**Density, lattice parameter c and mean nearest-neighbour distance for a set of crystals of space group Cm**

The following table presents calculated values of the density, lattice parameter c and mean nearest-neighbour distance for 6 crystals of space group Cm. The calculations were performed in VASP 6.6.1 with SOGGA.

```
crystal      density (g/cm³)  c (Å)  mean nearest-neighbour distance (Å)
MgCdSe2                 4.54   7.35                                 2.58
Hg2SeS                  7.91   7.34                                 2.57
Cu2HgSnSe3S             6.45   6.90                                 2.37
Cu2HgSnSeS3             6.04   6.74                                 2.34
CuAgSi4P6               3.57   6.48                                 2.24
Ga2AsN                  5.93   5.81                                 2.08
```

The ordering of the crystals by mean nearest-neighbour distance coincides with their ordering by lattice parameter c, without exception. Of the crystals in the table, MgCdSe2 has the largest lattice parameter c (7.35 Å) and Ga2AsN the smallest (5.81 Å).